The table lists volume per atom, density and formation energy for 9 crystals of space group Fm-3m, calculated with PBEsol in VASP. The calculations do not produce the mean atomic mass. The formula determines it.

```
crystal    volume per atom (Å³)  mean atomic mass (u)  density (g/cm³)  formation energy (eV/atom)
Cu3Sn                      13.9                 77.34            9.244                       0.037
TaNbIr6                    14.6                178.40           20.226                      -0.664
Si3Sn                      17.6                 50.74            4.798                       0.489
Mn3W                       12.1                 87.16           12.006                       0.059
K2SnI6                     41.2                106.48            4.293                      -1.020
MgNb3                      17.9                 75.76            7.042                       0.304
K2AuBiI6                   41.5                124.55            4.981                      -0.871
Zr3V                       19.9                 81.15            6.780                       0.184
Ba2TiPbO6                  14.1                 62.57            7.383                      -2.501
```

The volume per atom ranges from 12.1 Å³ for Mn3W to 41.5 Å³ for K2AuBiI6. Across the table, volumes per atom and densities mostly move in opposite directions. Compare TaNbIr6 with Cu3Sn: the volume per atom of TaNbIr6 is larger at 14.6 Å³ (against 13.9 Å³), but its density of 20.226 g/cm³ is higher than the 9.244 g/cm³ of Cu3Sn. Density is mean atomic mass over volume per atom. For TaNbIr6 the volume per atom is larger than for Cu3Sn, but the mean atomic mass is also larger, 178.40 u against 77.34 u. That is why TaNbIr6 ends up denser. Compare also Zr3V with Si3Sn: the larger volume per atom belongs to Zr3V at 19.9 Å³, against 17.6 Å³ for Si3Sn, yet Zr3V has the higher density, 6.780 g/cm³ against 4.798 g/cm³. Zr3V has the larger volume per atom but is still denser than Si3Sn. Its atoms are heavier on average, 81.15 u against 50.74 u. Density is mean atomic mass over volume per atom, so the heavier atoms account for the difference.